## Calculated work function and density of states near the Fermi level for films with (010) faces

Listed below are 13 films with (010) faces together with their work function and density of states near the Fermi level. The values come from PBEsol calculations performed in VASP 6.6.1.

```
crystal	crystal structure	film	work function (eV)	DOS within 0.2 eV of the Fermi level (states/eV per atom)
TiWSi4(010)	Amm2	10.0 Å	4.6	0.58
PdPt5Ge3(010)	Amm2	5.9 Å	5.1	0.41
AlMo3(010)	Immm	8.8 Å	4.8	0.86
MnCrAs2(010)	Pmc2_1	18.2 Å	3.9	0.65
TaCrO4(010)	Cmmm	9.8 Å	5.4	0.17
TiAl2N3(010)	Pmmn	4.1 Å	2.9	0.26
SiGeC(010)	Imm2	6.8 Å	4.7	0.17
ZrHf2WC4(010)	C2/m	4.8 Å	3.7	0.43
NiPtW(010)	Imm2	9.4 Å	5.0	0.93
ZrHfN2(010)	C2/m	7.9 Å	3.9	0.58
NbVC(010)	P2_1/m	6.0 Å	3.5	0.97
Sc3CoC4(010)	Immm	6.4 Å	4.1	0.66
Ta2SeC(010)	Imm2	8.1 Å	4.6	0.56
```

Among the crystals listed, TaCrO4(010) has the largest work function, at 5.4 eV, while TiAl2N3(010) has the smallest, at 2.9 eV. Comparing the work function with the density of states near the Fermi level across the table reveals no consistent pattern. For PdPt5Ge3(010) the work function is 5.1 eV and the density of states near the Fermi level 0.41 states/eV per atom. For NiPtW(010) the values are 5.0 eV and 0.93 states/eV per atom, so only the density of states near the Fermi level differs appreciably.